**Overview of formation energy, bulk modulus and shear modulus in crystals of space group Pm-3m**

This table collects calculated formation energy, bulk modulus and shear modulus for 15 crystals of space group Pm-3m, obtained with PBE in VASP 6.6.1. Values of mean atomic mass follow from each formula and are not outputs of the calculations.

<table>
<tr><th>crystal</th><th>formation energy (eV/atom)</th><th>bulk modulus (GPa)</th><th>shear modulus (GPa)</th><th>mean atomic mass (u)</th></tr>
<tr><td>Na3TlTe3</td><td>-0.51</td><td>21</td><td>5</td><td>93.7</td></tr>
<tr><td>Ca3GeS</td><td>-0.94</td><td>39</td><td>27</td><td>45.0</td></tr>
<tr><td>BaPb3Se4</td><td>-0.93</td><td>43</td><td>23</td><td>134.4</td></tr>
<tr><td>CdPb3Se4</td><td>-0.51</td><td>48</td><td>25</td><td>131.2</td></tr>
<tr><td>BaCd3S4</td><td>-0.70</td><td>54</td><td>22</td><td>75.4</td></tr>
<tr><td>Sc3AlC</td><td>-0.62</td><td>101</td><td>84</td><td>34.8</td></tr>
<tr><td>Ta4Si3C</td><td>0.11</td><td>184</td><td>89</td><td>102.5</td></tr>
<tr><td>GaFe3C</td><td>-0.09</td><td>224</td><td>96</td><td>49.9</td></tr>
<tr><td>Zr4C3N</td><td>-1.18</td><td>231</td><td>173</td><td>51.9</td></tr>
<tr><td>AlCo3C</td><td>-0.26</td><td>234</td><td>116</td><td>43.2</td></tr>
<tr><td>ScTi3N4</td><td>-1.76</td><td>255</td><td>182</td><td>30.6</td></tr>
<tr><td>ZrRu3C</td><td>-0.36</td><td>262</td><td>160</td><td>81.3</td></tr>
<tr><td>HfTa3C4</td><td>-0.75</td><td>305</td><td>222</td><td>96.2</td></tr>
<tr><td>Nb3MoN4</td><td>-0.77</td><td>314</td><td>110</td><td>53.8</td></tr>
<tr><td>Ta3MoC4</td><td>-0.45</td><td>327</td><td>215</td><td>85.9</td></tr>
</table>

The bulk modulus ranges from 21 GPa for Na3TlTe3 to 327 GPa for Ta3MoC4. The shear modulus generally follows the bulk modulus: a higher bulk modulus mostly comes with a higher shear modulus. BaCd3S4 has a higher bulk modulus than Ca3GeS (54 GPa against 39 GPa), yet its shear modulus is lower: 22 GPa against 27 GPa. Nb3MoN4 and Zr4C3N also break the tendency: Nb3MoN4 has the higher bulk modulus, 314 GPa compared with 231 GPa, while its shear modulus of 110 GPa is lower than the 173 GPa of Zr4C3N. Averaged over the 8 crystals that contain carbon, the bulk modulus is 234 GPa, compared with 111 GPa for the rest.